## Work function, density of states near the Fermi level and mean nearest-neighbour distance of films that contain niobium

The table below lists the work function, density of states near the Fermi level and mean nearest-neighbour distance of 7 films that contain niobium, all calculated with PBEsol in VASP 6.6.1.

| crystal | crystal structure | film | work function (eV) | DOS within 0.2 eV of the Fermi level (states/eV per atom) | mean nearest-neighbour distance (Å) |
|---|---|---|---|---|---|
| Zr3Ta5Nb2N5(100) | – | 8 Å, Nb at the surface | 4.2 | 0.79 | 2.11 |
| Nb2AsP(100) | Imm2 | 5.0 Å | 4.6 | 0.80 | 2.47 |
| Hf2TiNbSi4(100) | – | 7 Å, Nb at the surface | 4.0 | 0.66 | 2.48 |
| Nb3Au2(001) | – | 8 Å, Au at the surface | 4.9 | 1.10 | 2.82 |
| NbW4(010) | Fmmm | 4.5 Å | 4.7 | 1.11 | 2.60 |
| TaNb3N4(11-20) | P-6m2 | 7.4 Å | 4.1 | 0.49 | 2.09 |
| NbInC2(001) | – | 9 Å, In at the surface | 3.6 | 0.32 | 2.23 |

The highest density of states near the Fermi level in the table belongs to NbW4(010) (1.11 states/eV per atom). The lowest density of states near the Fermi level belongs to NbInC2(001) (0.32 states/eV per atom). A larger work function mostly comes with a higher density of states near the Fermi level in this table, though not in every case. Counterexample: Nb3Au2(001), work function 4.9 eV, density of states near the Fermi level 1.10 states/eV per atom, against NbW4(010), work function 4.7 eV, density of states near the Fermi level 1.11 states/eV per atom. The work function is larger for Nb3Au2(001), the density of states near the Fermi level lower.